Crystals of space group Pc: bulk modulus and lattice parameter b

The table lists the bulk modulus and lattice parameter b of 6 crystals of space group Pc, all calculated with Stillinger-Weber in LAMMPS.

\begin{tabular}{lrr}
\hline
crystal & bulk modulus (GPa) & b (Å) \\
\hline
Zn2CdHgTe2Se2 & 53.80 & 8.599 \\
ZnCd3Se4 & 57.17 & 8.420 \\
Zn3Cd3Te2Se2S2 & 63.50 & 8.360 \\
Zn2Cd4Se3S3 & 64.57 & 8.232 \\
Zn2Cd2Hg2Se3S3 & 65.36 & 8.237 \\
ZnCd2HgS4 & 65.83 & 8.119 \\
\hline
\end{tabular}

The lattice parameter b and the bulk modulus largely run against each other: a larger lattice parameter b usually comes with a lower bulk modulus. One exception is Zn2Cd2Hg2Se3S3, which has a larger lattice parameter b than Zn2Cd4Se3S3 (8.237 Å against 8.232 Å) but a higher bulk modulus (65.36 GPa against 64.57 GPa).